Computed band gap, ionisation energy and electron affinity for films with (110) faces

For 6 films with (110) faces, the band gap, ionisation energy and electron affinity come from calculations with PBEsol+D3 in SIESTA. The table collects them. The structures used here were relaxed with PBE before these calculations were made.

```
crystal       crystal structure             film  band gap (eV)  ionisation energy (eV)  electron affinity (eV)
Ga2InP3(110)             Cmc2_1            3.9 Å            2.1                    5.61                    3.48
AlN(110)            zinc blende            7.8 Å            2.3                    5.52                    3.24
AlAs(110)           zinc blende            8.1 Å            1.1                    5.32                    4.18
InP(110)            zinc blende            8.4 Å            1.3                    5.20                    3.89
SiC(110)            zinc blende  9.3 Å, H-capped            1.9                    5.05                    3.13
AlSb(110)           zinc blende           11.0 Å            0.5                    4.73                    4.20
```

At the top of the range in band gap is AlN(110), with 2.3 eV. At the bottom is AlSb(110), with 0.5 eV. Crystals with a larger band gap mostly have a smaller electron affinity. Ga2InP3(110) and SiC(110) go against this. Ga2InP3(110) has a larger band gap (2.1 eV against 1.9 eV), yet its electron affinity is larger (3.48 eV against 3.13 eV).